This entry collects the shear modulus and mean nearest-neighbour distance of 10 crystals of space group Pmmm. All values come from PBEsol calculations run in VASP 6.6.1.

| crystal | shear modulus (GPa) | mean nearest-neighbour distance (Å) |
|---|---|---|
| MgTiB4 | 192 | 1.96 |
| TiSi3O8 | 169 | 1.79 |
| YSc2InN4 | 118 | 2.29 |
| Y2InN3 | 109 | 2.39 |
| TiTaPtRu | 86 | 2.72 |
| CoNiCu2 | 71 | 2.45 |
| Tl2Pt10AsP | 59 | 2.55 |
| Ti2AlCu | 56 | 2.60 |
| Ag3Pt | 45 | 2.80 |
| LiLaCdP2 | 39 | 2.62 |

There is a broad tendency for the shear modulus to move opposite to the mean nearest-neighbour distance, so that a larger mean nearest-neighbour distance mostly comes with a lower shear modulus. Compare TiTaPtRu with Tl2Pt10AsP. The former has the larger mean nearest-neighbour distance, 2.72 Å against 2.55 Å, but its shear modulus is higher, 86 GPa against 59 GPa.